**Calculated values of maximum gap near the Fermi level and defect formation energy: point defects in crystals that contain nitrogen**

The table lists the maximum gap near the Fermi level and defect formation energy of 13 point defects in crystals that contain nitrogen, calculated with PBE in Quantum ESPRESSO.

```
crystal    crystal structure                                               defect  max. gap near the Fermi level (eV)  defect formation energy (eV)
Si5GeN8                   Pm                     O interstitial, cell of 29 atoms                                3.77                          1.63
Si3Ge3N8                  R3                  Ge-on-Si antisite, cell of 28 atoms                                2.76                          2.31
GaAlN2                  P3m1  N vacancy (next to 1 Al and 3 Ga), cell of 35 atoms                                2.39                          3.99
Ga3AlN4                 P3m1                  Ga-on-Al antisite, cell of 32 atoms                                2.12                          1.83
Al2GaInN4                I-4                  Ga-on-In antisite, cell of 32 atoms                                1.97                         -1.09
ScAlInN3                P3m1                     H interstitial, cell of 25 atoms                                1.67                          1.92
Ga3InN4               P6_3mc            N vacancy (site 2 of 2), cell of 31 atoms                                1.34                          2.50
ScAlGaN3                P3m1                  Ga-on-Sc antisite, cell of 24 atoms                                1.16                          3.73
Sc4InN5                 C2/m                     O interstitial, cell of 31 atoms                                1.15                          0.84
YAlInN3                 P3m1                    Al interstitial, cell of 25 atoms                                0.95                          4.68
GaIn3N4                 P3m1            N vacancy (site 3 of 4), cell of 31 atoms                                0.78                          1.24
Sc4AlN5                 R-3m                    Li interstitial, cell of 41 atoms                                0.27                          1.94
GaIn5N6                 P3m1            N vacancy (site 1 of 6), cell of 35 atoms                                0.23                          1.58
```

The O interstitial in Si5GeN8 has the largest maximum gap near the Fermi level in the table, at 3.77 eV, while the N vacancy in GaIn5N6 has the smallest, at 0.23 eV. Within this set, the defect formation energy and the maximum gap near the Fermi level vary largely independently of each other. The 7 crystals that contain indium have a mean maximum gap near the Fermi level of 1.16 eV. For the remainder the mean is 2.08 eV.